The band gaps of crystals of space group Cm that contain arsenic

In this example, VASP and r2SCAN were used to calculate the band gaps for 8 crystals of space group Cm that contain arsenic, and the results are collected in the table below. For the geometry, the structures were taken as relaxed earlier with PBEsol. Only the mean atomic mass is not calculated here. It is simply derived from the formula of each crystal. Whether all of these crystals can be made is not something these calculations show. Some of them exist only on paper.

\begin{tabular}{lrr}
\hline
crystal & mean atomic mass (u) & band gap (eV) \\
\hline
In3SbAs2 & 103 & 0.000 \\
Al3Ga2As3N2 & 47 & 0.000 \\
In4AsP3 & 78 & 0.818 \\
Al4BSb3As2 & 63 & 0.872 \\
Al3In2Sb2As3 & 78 & 1.096 \\
Ga4AsP3 & 56 & 1.773 \\
Al4AsP3 & 34 & 1.793 \\
VZn2AsO7 & 34 & 2.899 \\
\hline
\end{tabular}

A clear trend appears in Al4AsP3 1.793 eV, Ga4AsP3 1.773 eV, In4AsP3 0.818 eV. Going down the group for the one element that changes, the band gap goes down at every step. One trend stands out: when the band gap is larger, the mean atomic mass is in most cases lower.

Looking closely, Al3In2Sb2As3 and Al3Ga2As3N2 do not fit the pattern. The band gap is 1.096 eV for Al3In2Sb2As3 and 0.000 eV for Al3Ga2As3N2, while the mean atomic mass is 78 u for Al3In2Sb2As3 and 47 u for Al3Ga2As3N2, so the mean atomic mass of Al3In2Sb2As3 is higher. Of the crystals listed, 3 contain indium. Their mean band gap is 0.638 eV, while the others have a mean of 1.467 eV.